Here we summarize PBEsol calculations in Quantum ESPRESSO 7.5 of the defect formation energy, maximum shift of a host atom and outward shift of the neighbours for 10 point defects in crystals that contain titanium.

| crystal | crystal structure | defect | defect formation energy (eV) | max. shift of a host atom (Å) | mean outward shift of neighbours (Å) |
|---|---|---|---|---|---|
| TiNbN2 | I4_1/amd | Nb-on-Ti antisite, cell of 32 atoms | 1.5 | 0.06 | 0.050 |
| TiWN2 | P-3m1 | W vacancy, cell of 35 atoms | 2.0 | 0.22 | 0.054 |
| TiSb2 | I4/mcm | Ti vacancy, cell of 23 atoms | 2.1 | 0.07 | 0.010 |
| TiAlNi2 | Heusler | Ti vacancy, cell of 31 atoms | 2.9 | 0.05 | 0.032 |
| Ti2CN | R-3m | N vacancy, cell of 31 atoms | 2.9 | 0.07 | 0.063 |
| TiRu3O8 | R-3 | O vacancy (next to 2 Ru and 1 Ti), cell of 23 atoms | 3.5 | 0.40 | 0.084 |
| Ti3WC4 | R-3m | W vacancy, cell of 31 atoms | 4.5 | 0.05 | 0.022 |
| Ba2SrTi3O9 | P4mm | O vacancy (site 4 of 6), cell of 29 atoms | 5.2 | 0.27 | 0.270 |
| BaTiO3 | Amm2 | O vacancy (next to 1 Ti), −1.6% biaxial strain in the (001) plane, cell of 29 atoms | 5.3 | 0.27 | 0.251 |
| Ba2HfTiO6 | Fm-3m | O vacancy, cell of 39 atoms | 6.2 | 0.10 | 0.087 |

The mean maximum shift of a host atom is 0.26 Å for the 4 crystals that contain oxygen and 0.09 Å for all others. Crystals with a larger maximum shift of a host atom mostly have a larger outward shift of the neighbours as well, though the trend is not strict. The trend does not hold for the Ti vacancy in TiSb2 and the Ti vacancy in TiAlNi2. With 0.07 Å against 0.05 Å, the Ti vacancy in TiSb2 has the larger maximum shift of a host atom, and still its outward shift of the neighbours, at 0.010 Å, is smaller than that of the Ti vacancy in TiAlNi2, at 0.032 Å.

The defect energies are for neutral defects, with atoms exchanged with the pure elements.